Listed here are mean nearest-neighbour distance and surface energy for 12 films with (11-20) faces. The values were obtained from calculations with PET-OMAD-S in UPET.

```
crystal,crystal structure,film,mean nearest-neighbour distance (Å),surface energy (J/m²)
Pb4TeSeS2(11-20),R3m,6.6 Å,2.75,0.529
Au2Ge2Te5(11-20),P-3m1,6.3 Å,2.70,0.447
GeTe(11-20),R3m,6.2 Å,2.69,0.513
ZnCdTe2(11-20),P3m1,6.7 Å,2.64,0.245
CuBi(11-20),NiAs type,4.3 Å,2.57,0.599
CdSnAsP(11-20),R3m,8.5 Å,2.55,0.422
GaInAsP(11-20),P3m1,8.3 Å,2.41,0.591
Al3Ga2AsP4(11-20),R3m,5.8 Å,2.35,0.948
ZnS(11-20),wurtzite,5.7 Å,2.26,0.490
V3Al2WC2(11-20),P3m1,7.3 Å,2.14,2.971
NbN(11-20),NiAs type,5.9 Å,2.07,2.507
V2C(11-20),CdI2 type,5.7 Å,1.95,3.668
```

Where the surface energy is higher, the mean nearest-neighbour distance is usually smaller. Not all crystals follow this pattern. For Pb4TeSeS2(11-20), the surface energy is 0.529 J/m² and thus higher than the 0.422 J/m² of CdSnAsP(11-20), while the mean nearest-neighbour distance of Pb4TeSeS2(11-20) (2.75 Å) is larger than that of CdSnAsP(11-20) (2.55 Å). Pb4TeSeS2(11-20) shows the largest mean nearest-neighbour distance of the table and V2C(11-20) the smallest.